The 14 films with (11-20) faces in the table below were treated with PBEsol in Quantum ESPRESSO 7.5, and their calculated mean nearest-neighbour distance, work function and density of states near the Fermi level are listed.

| crystal | crystal structure | film | mean nearest-neighbour distance (Å) | work function (eV) | DOS within 0.2 eV of the Fermi level (states/eV per atom) |
|---|---|---|---|---|---|
| Ti(11-20) | P6/mmm | 4.5 Å | 2.63 | 4.013 | 2.2 |
| FePt(11-20) | R-3m | 5.4 Å | 2.53 | 4.819 | 0.9 |
| CuIr(11-20) | WC type | 6.6 Å | 2.53 | 4.839 | 1.2 |
| TaP(11-20) | WC type | 6.6 Å | 2.46 | 4.236 | 0.5 |
| NbCu(11-20) | NiAs type | 4.0 Å | 2.43 | 4.256 | 1.1 |
| Al2Ni(11-20) | CdI2 type | 5.6 Å | 2.36 | 4.413 | 0.6 |
| CoPtSi4(11-20) | R-3m | 7.7 Å | 2.32 | 5.098 | 0.4 |
| HfNb2N3(11-20) | – | 9 Å, Hf at the surface | 2.15 | 4.149 | 0.5 |
| ZrNbCN(11-20) | R3m | 8.0 Å | 2.12 | 3.286 | 0.4 |
| V2SiC(11-20) | R-3m | 5.7 Å | 2.08 | 3.938 | 0.8 |
| Si5GeC2(11-20) | R3m | 4.9 Å | 2.06 | 4.908 | 0.3 |
| SrHfB2C2(11-20) | P-3m1 | 5.9 Å | 1.95 | 2.574 | 0.4 |
| WN(11-20) | wurtzite | 4.3 Å | 1.95 | 3.755 | 0.3 |
| AlB2(11-20) | P6/mmm | 4.5 Å | 1.91 | 5.030 | 0.3 |

In general, the mean nearest-neighbour distance tends to be larger where the density of states near the Fermi level is higher. The comparison of V2SiC(11-20) with CoPtSi4(11-20) runs counter to this trend. Although V2SiC(11-20) has the higher density of states near the Fermi level of the two (0.8 states/eV per atom against 0.4 states/eV per atom), its mean nearest-neighbour distance is smaller (2.08 Å against 2.32 Å).